Values for mean nearest-neighbour distance, band gap, density and formation energy of 13 crystals that contain barium come from LAK calculations run in VASP 6.6.1.

| crystal | structure | mean nearest-neighbour distance (Å) | band gap (eV) | density (g/cm³) | formation energy (eV/atom) |
|---|---|---|---|---|---|
| BaMgGe | P4/nmm | 3.075 | 0.00 | 4.4 | -0.526 |
| BaNbO3 | cubic perovskite | 2.259 | 0.00 | 6.4 | -3.080 |
| Ba3InO | Pm-3m | 3.028 | 0.00 | 5.2 | -1.402 |
| BaRuO3 | cubic perovskite | 2.213 | 0.00 | 7.0 | -2.140 |
| BaPbPBr | Pmm2 | 2.949 | 0.41 | 4.1 | -1.036 |
| BaTiS3 | P3m1 | 2.618 | 0.94 | 3.8 | -1.542 |
| BaNaRePbO6 | F-43m | 2.141 | 2.22 | 7.5 | -2.121 |
| Ba2NaReO6 | Fm-3m | 2.152 | 2.24 | 6.5 | -2.569 |
| BaSrScBiO6 | R3 | 2.225 | 2.33 | 6.5 | -2.700 |
| BaCaTi2O6 | Cmcm | 2.115 | 2.41 | 4.9 | -3.423 |
| Ba2ZrTiO6 | Fm-3m | 2.204 | 2.86 | 6.0 | -3.562 |
| Ba2ZrO4 | I4/mmm | 2.275 | 3.75 | 5.9 | -3.443 |
| Ba3Y2O5F2 | I4/mmm | 2.405 | 3.92 | 5.3 | -3.645 |

The formation energy and the band gap tend to move in opposite directions: higher formation energy, smaller band gap. One exception is BaNaRePbO6. Its formation energy is higher than that of BaNbO3 (-2.121 eV/atom vs -3.080 eV/atom), but its band gap is larger (2.22 eV vs 0.00 eV).

BaMgGe has the highest formation energy (-0.526 eV/atom), Ba3Y2O5F2 the lowest (-3.645 eV/atom). BaRuO3 and BaNaRePbO6 have nearly the same formation energy (-2.140 eV/atom, -2.121 eV/atom) but clearly different band gap: 0.00 eV vs 2.22 eV.